Maximum gap near the Fermi level and distance to the site's neighbours across a set of point defects in crystals that contain silicon

The following table summarises calculated maximum gap near the Fermi level and distance to the site's neighbours for 17 point defects in crystals that contain silicon, obtained with r2SCAN in the unnamed code.

| crystal | crystal structure | defect | max. gap near the Fermi level (eV) | mean distance to neighbours (Å) |
|---|---|---|---|---|
| Cu2HgSiTe4 | I-42m | Cd-doped, cell of 40 atoms | 0.39 | 2.8414 |
| Sr3SiO | Pnma | P-doped, cell of 40 atoms | 0.75 | 2.8040 |
| CdSiP2 | I-42d | Sn-doped, cell of 32 atoms | 0.52 | 2.6859 |
| SiGe3 | R3m | Sb-doped, cell of 64 atoms | 0.50 | 2.6268 |
| Si9Ge5 | R3m | Sb-doped, cell of 42 atoms | 0.74 | 2.5926 |
| Mg2Si2AsP3 | C2 | 16.7% S | 1.23 | 2.4823 |
| Mg2SiGeN4 | P2_1 | Bi-doped, cell of 32 atoms | 1.19 | 2.4504 |
| SiGe | P1 | As-doped, cell of 48 atoms | 0.67 | 2.4444 |
| Si5Ge7 | C2 | 10% Ga | 0.66 | 2.4135 |
| TiSiC2 | R3m | P-doped, cell of 48 atoms | 0.64 | 2.3282 |
| Si5GeN8 | Pm | S-doped, cell of 28 atoms | 2.47 | 2.1556 |
| In2Si2O7 | C2/m | Zr-doped, cell of 44 atoms | 3.58 | 2.1147 |
| SiO2 | rutile | Pb-doped, cell of 48 atoms | 4.11 | 2.0399 |
| Si3N4 | P6_3/m | Pt-doped, cell of 42 atoms | 2.36 | 2.0007 |
| SiGe2SnO8 | Cmm2 | 25% Ga | 2.88 | 1.9731 |
| SiC | P6_3mc | Fe-doped, cell of 32 atoms | 0.78 | 1.9010 |
| ZnSiO3 | Imm2 | 16.7% N | 1.59 | 1.8149 |

Of the crystals listed, Cd-doped Cu2HgSiTe4 has the largest distance to the site's neighbours (2.8414 Å), while the smallest distance to the site's neighbours belongs to ZnSiO3 with 16.7% N (1.8149 Å). In these crystals, a larger distance to the site's neighbours generally goes along with a smaller maximum gap near the Fermi level.

The trend does not hold for every pair. For S-doped Si5GeN8 the distance to the site's neighbours is 2.1556 Å, larger than the 1.9010 Å of Fe-doped SiC, but the maximum gap near the Fermi level of S-doped Si5GeN8 is 2.47 eV, which is larger than the 0.78 eV found for Fe-doped SiC. Comparing Pb-doped SiO2 with Pt-doped Si3N4 is instructive here: their distance to the site's neighbours differs only slightly, 2.0399 Å against 2.0007 Å, while their maximum gap near the Fermi level is clearly different, 4.11 eV against 2.36 eV.